The formation energy and mean nearest-neighbour distance shown here for 15 crystals that contain gallium were not measured but calculated, with MACE-MPA-0 as implemented in MACE 0.3.16.

\begin{tabular}{lrrr}
\hline
crystal & structure & formation energy (eV/atom) & mean nearest-neighbour distance (Å) \\
\hline
PrGaO3 & cubic perovskite & -2.69 & 2.11 \\
Nb2GaC & P6\_3/mmc & -0.56 & 2.36 \\
Y2Ga8Co & P4/mmm & -0.50 & 2.77 \\
Al2Ga2AsP3 & Pm & -0.50 & 2.39 \\
Al2GaAs3 & P3m1 & -0.44 & 2.48 \\
AgGaS2 & P3m1 & -0.37 & 2.47 \\
AlGaIn2P4 & P3m1 & -0.34 & 2.45 \\
Ga3InN4 & P3m1 & -0.34 & 1.98 \\
Ga2In4Sb3As3 & C2 & -0.19 & 2.62 \\
YGaBi2 & P3m1 & -0.08 & 2.87 \\
GaCu3 & Pmmm & -0.07 & 2.58 \\
GaBSbP & Pmm2 & 0.01 & 2.18 \\
Ga3SbP2 & P2/m & 0.02 & 2.60 \\
GaCo2Re & Heusler & 0.05 & 2.53 \\
Ga4C & P-43m & 0.43 & 2.03 \\
\hline
\end{tabular}

Ordering the crystals by mean nearest-neighbour distance did not bring their formation energy into any evident pattern. Of the crystals in the table, YGaBi2 had the largest mean nearest-neighbour distance, at 2.87 Å, and Ga3InN4 the smallest, at 1.98 Å. Whether all of these crystals could be prepared was not shown by the calculations, and several existed only in theory.